This table contains calculated values of the Fermi velocity and shear modulus for 6 crystals that contain aluminium. The calculations were made with optB86b-vdW in VASP 6.6.1. The mean atomic mass column follows directly from the formula, not from the calculations.

| crystal | mean Fermi velocity (×10⁵ m/s) | mean atomic mass (u) | shear modulus (GPa) |
|---|---|---|---|
| LiAl (Fd-3m) | 5.32 | 17.0 | 34 |
| Al2Ru (antifluorite) | 7.70 | 51.7 | 41 |
| LiAl2Rh (Heusler) | 8.15 | 41.0 | 60 |
| Al2RhOs (Heusler) | 8.21 | 86.8 | 126 |
| Al2Ni (antifluorite) | 8.96 | 37.6 | 53 |
| Al2Cu (antifluorite) | 11.38 | 39.2 | 56 |

The mean atomic mass mostly increases along with the shear modulus. An exception is Al2Cu: its shear modulus is higher than that of Al2Ru (56 GPa against 41 GPa), yet its mean atomic mass is lower (39.2 u against 51.7 u). Al2RhOs has the highest shear modulus of the table, 126 GPa, and LiAl the lowest, 34 GPa.